Densities of states near the Fermi level of crystals that contain iridium: calculated values

The table lists the densities of states near the Fermi level of 12 crystals that contain iridium, which I calculated with r2SCAN in VASP 6.6.1. The geometries used here had been relaxed with PBEsol in advance. I list the mean atomic mass for reference. It comes from the formula, not from the calculations.

<table>
<tr><th>crystal</th><th>structure</th><th>DOS within 0.2 eV of the Fermi level (states/eV per atom)</th><th>mean atomic mass (u)</th></tr>
<tr><td>SrIrPb2O6</td><td>Fm-3m</td><td>0.61</td><td>79.02</td></tr>
<tr><td>CoIr2Si6</td><td>I4/mmm</td><td>0.34</td><td>67.99</td></tr>
<tr><td>CoNi2IrSi4</td><td>Pm</td><td>0.33</td><td>60.11</td></tr>
<tr><td>Mg3Ir</td><td>P6_3/mmc</td><td>0.30</td><td>66.28</td></tr>
<tr><td>BaSrIrO4</td><td>I4mm</td><td>0.51</td><td>68.74</td></tr>
<tr><td>Mn2CoIr</td><td>C2/m</td><td>1.07</td><td>90.26</td></tr>
<tr><td>AuIrGe2</td><td>Pmn2_1</td><td>0.30</td><td>133.61</td></tr>
<tr><td>PtIrSi2</td><td>Pmn2_1</td><td>0.12</td><td>110.87</td></tr>
<tr><td>PtIr2RuSi4</td><td>Pm</td><td>0.23</td><td>99.12</td></tr>
<tr><td>TiPtIr2Si4</td><td>Pm</td><td>0.40</td><td>92.47</td></tr>
<tr><td>Al4NiRh2Ir</td><td>Pmm2</td><td>0.39</td><td>70.58</td></tr>
<tr><td>IrMo</td><td>Pmma</td><td>0.63</td><td>144.09</td></tr>
</table>

Of all entries, Mn2CoIr shows the highest density of states near the Fermi level, at 1.07 states/eV per atom, while the lowest density of states near the Fermi level belongs to PtIrSi2, at 0.12 states/eV per atom. Across these crystals, the mean atomic mass shows no clear dependence on the density of states near the Fermi level. For the 5 crystals that contain silicon, the density of states near the Fermi level averages 0.28 states/eV per atom, while the others average 0.54 states/eV per atom.